## Crystals that contain aluminium: formation energy and minimum optical phonon frequency

For 11 crystals that contain aluminium, we collect here the formation energy and minimum optical phonon frequency as obtained from PET-OMat-S calculations carried out in UPET.

```
crystal     structure  formation energy (eV/atom)  min. optical phonon at Γ (cm⁻¹)
Al3Ni4Cu       P4/mmm                       -0.51                            136.3
AlGaSbP          Pmm2                       -0.27                             75.3
Al5P2N3          R-3m                       -0.60                            121.0
Y6AlGaC2       P4/mmm                       -0.49                             75.9
Al3Ni2          P-3m1                       -0.61                            193.1
Ta6AlPt          Pm-3                       -0.31                             71.1
Ti2Al3Co3         R3m                        0.03                             35.6
AlIn4P5          Imm2                       -0.31                             56.5
AlMo2        fluorite                        0.84                            -88.8
AlIn4BN6         P3m1                       -0.08                           -307.7
Al3InSb3As         Cm                       -0.18                             37.2
```

In terms of formation energy, the table spans from Al3Ni2, at -0.61 eV/atom, up to AlMo2, at 0.84 eV/atom. In most cases, a crystal with a higher formation energy than another has a lower minimum optical phonon frequency. Not every pair follows this pattern. Although AlGaSbP has a higher formation energy than AlIn4P5, -0.27 eV/atom versus -0.31 eV/atom, its minimum optical phonon frequency of 75.3 cm⁻¹ is higher than that of AlIn4P5, which is 56.5 cm⁻¹. The table reports imaginary phonon frequencies as negative numbers. Wherever such a value appears, the structure is not stable in the form that was computed.